Below are the change in volume per atom and distance to the site's neighbours of 7 point defects in crystals that contain silicon. They were calculated, not measured. The method was PBEsol, and the program was Quantum ESPRESSO.

\begin{tabular}{lrrrr}
\hline
crystal & crystal structure & defect & change in volume (\%) & mean distance to neighbours (Å) \\
\hline
SiGeO4 & I4\_1md & Al-doped, cell of 36 atoms & -0.335 & 1.876 \\
SiC & R3m & 4.17\% Al & 0.681 & 1.982 \\
Si2GeC & P-4m2 & B-doped, cell of 32 atoms & 0.984 & 2.039 \\
SiGe & R-3m & 12.5\% Al, −1\% biaxial strain in the (0001) plane & 0.826 & 2.408 \\
SiGe3 & P3m1 & 4.17\% As & 0.610 & 2.503 \\
Ti3Co2NiSi3 & Amm2 & 16.7\% In & 4.548 & 2.619 \\
ZrSiSe & P4/nmm & I-doped, cell of 24 atoms & 7.874 & 2.934 \\
\hline
\end{tabular}

The largest distance to the site's neighbours in the table belongs to I-doped ZrSiSe, with 2.934 Å. The smallest belongs to Al-doped SiGeO4, with 1.876 Å. The change in volume per atom and the distance to the site's neighbours tend to rise together. This holds for most, though not necessarily all, entries. B-doped Si2GeC and SiGe3 with 4.17% As go against this tendency. B-doped Si2GeC has the larger change in volume per atom, 0.984 % against 0.610 %. Yet its distance to the site's neighbours is smaller, 2.039 Å against 2.503 Å.